Below are calculated values of the bulk modulus, shear modulus and mean nearest-neighbour distance for 9 crystals of three elements. The method is MACE-MPA-0, and the program is MACE.

| crystal | bulk modulus (GPa) | shear modulus (GPa) | mean nearest-neighbour distance (Å) |
|---|---|---|---|
| WSiGe (Cmmm) | 229 | 162.31 | 2.6309 |
| Fe4Co3Pt (P4/mmm) | 204 | 74.14 | 2.4966 |
| MnFe4Co3 (Cmmm) | 179 | 90.88 | 2.4641 |
| ZrWO5 (C2) | 171 | 61.73 | 1.9256 |
| ZrGeO3 (Pnma) | 132 | 47.50 | 2.0820 |
| TiVSi (half-Heusler) | 112 | 15.82 | 2.5715 |
| Ag3Au3Sn2 (P-6m2) | 75 | 11.81 | 2.9854 |
| MgZrBi2 (R-3m) | 51 | 19.92 | 3.0217 |
| GeSn2Pb3 (Cm) | 31 | 8.30 | 2.7804 |

Of all crystals in the table, WSiGe has the highest bulk modulus, at 229 GPa. The lowest bulk modulus belongs to GeSn2Pb3, at 31 GPa. As a tendency, the shear modulus is higher in crystals whose bulk modulus is higher. This does not hold for every pair. Fe4Co3Pt and MnFe4Co3 go against this tendency. The bulk modulus of Fe4Co3Pt is higher, 204 GPa against 179 GPa. Yet its shear modulus is lower, 74.14 GPa against 90.88 GPa.